Mean nearest-neighbour distance and surface energy for films with (110) faces

For this exercise, 12 films with (110) faces were calculated with MACE-MPA-0 in MACE, and the table gives their mean nearest-neighbour distance and surface energy.

```
crystal,crystal structure,film,mean nearest-neighbour distance (Å),surface energy (J/m²)
RbAu(110),CsCl type,17.8 Å,3.542,0.17
Li(110),fcc,9.2 Å,2.914,0.48
TiZn(110),CsCl type,6.6 Å,2.689,1.73
LaBiTe2O(110),P4/nmm,8.5 Å,2.671,0.40
Li3Au(110),Fm-3m,6.6 Å,2.649,0.57
MoSiGe(110),I4mm,11.5 Å,2.581,1.53
W2Si3Ge(110),P4mm,4.6 Å,2.550,1.68
CrAlMo(110),I4mm,6.5 Å,2.549,2.07
FeNi(110),P4/mmm,7.1 Å,2.466,2.57
TiBeCo2(110),Heusler,7.9 Å,2.348,2.27
HfN(110),rock salt,4.8 Å,2.194,2.54
BN(110),zinc blende,7.7 Å,1.518,2.85
```

Here the surface energy and the mean nearest-neighbour distance tend to move in opposite directions. A case that runs against it is TiZn(110), whose surface energy of 1.73 J/m² exceeds the 0.57 J/m² of Li3Au(110), while its mean nearest-neighbour distance of 2.689 Å is larger than the value for Li3Au(110), 2.649 Å. In this set, no crystal has a surface energy above that of BN(110) (2.85 J/m²), and none has one below that of RbAu(110) (0.17 J/m²).